### Maximum gap near the Fermi level, maximum atomic spin moment and change in volume per atom for a set of point defects in crystals that contain oxygen

In the following table, 10 point defects in crystals that contain oxygen are compared by their maximum gap near the Fermi level, maximum atomic spin moment and change in volume per atom, each value calculated with PBE+D3(BJ) in VASP.

```
crystal  crystal structure                                                             defect  max. gap near the Fermi level (eV)  max. spin moment of an atom (μB)  change in volume (%)
SnP2O6                  R3                                                           12.5% Si                                 0.8                             0.125                -0.627
SiO2                I4/mcm                                          B-doped, cell of 24 atoms                                 4.7                             0.183                -1.127
ZnPb3O4               P4mm                                                           16.7% In                                 0.7                             0.262                -1.905
BiIO                P4/nmm                                         Sn-doped, cell of 24 atoms                                 0.8                             0.265                -0.729
HfSnO4               P-3m1                                          P-doped, cell of 24 atoms                                 1.5                             0.282                 7.432
H2O               I4_1/amd                                                            6.25% N                                 4.7                             0.348                -0.712
CdH2O2               P-3m1                                                           16.7% Ag                                 0.6                             0.444                -0.459
ZrO2             CdI2 type                                                            5.56% N                                 2.5                             0.486                -0.115
CrO3                  Ama2                                                            12.5% V                                 1.3                             0.533                -0.731
LiHO                P4/nmm  Pd-doped, −1% biaxial strain in the (001) plane, cell of 24 atoms                                 0.9                             0.674                -4.286
```

Comparing change in volume per atom with maximum gap near the Fermi level across the table reveals no clear pattern.